Table of band gap, mean nearest-neighbour distance, surface energy and work function for films that contain mercury

The table below lists the band gap, mean nearest-neighbour distance, surface energy and work function of 6 films that contain mercury, which I calculated with PBE in Quantum ESPRESSO.

| crystal | crystal structure | film | band gap (eV) | mean nearest-neighbour distance (Å) | surface energy (J/m²) | work function (eV) |
|---|---|---|---|---|---|---|
| NaHg(001) | Cmcm | 5.3 Å | 0.00 | 3.1537 | 0.2 | 2.753 |
| MgHg2(100) | I4/mmm | 9.8 Å | 0.00 | 2.9632 | 0.5 | 3.950 |
| LiMgHgPd(110) | F-43m | 6.9 Å | 0.00 | 2.7459 | 0.8 | 3.917 |
| SrHg(110) | CsCl type | 11.4 Å | 0.00 | 3.3907 | 0.5 | 2.853 |
| HgPd2Pt(010) | C2/m | 8.7 Å | 0.00 | 2.7389 | 1.2 | 4.805 |
| NaHg2(10-10) | P6/mmm | 13.5 Å | 0.00 | 3.1503 | 0.4 | 3.800 |

The mean nearest-neighbour distance ranges from 2.7389 Å for HgPd2Pt(010) to 3.3907 Å for SrHg(110). In general, a larger mean nearest-neighbour distance goes with a smaller work function in this set, with some exceptions. I find that MgHg2(100) and LiMgHgPd(110) break the tendency. MgHg2(100) has the larger mean nearest-neighbour distance (2.9632 Å to 2.7459 Å), while its work function, 3.950 eV, is larger than that of LiMgHgPd(110), 3.917 eV. I compared NaHg(001) and NaHg2(10-10): the mean nearest-neighbour distance is 3.1537 Å for NaHg(001) and 3.1503 Å for NaHg2(10-10), nearly equal, while the work function is 2.753 eV for NaHg(001) and 3.800 eV for NaHg2(10-10).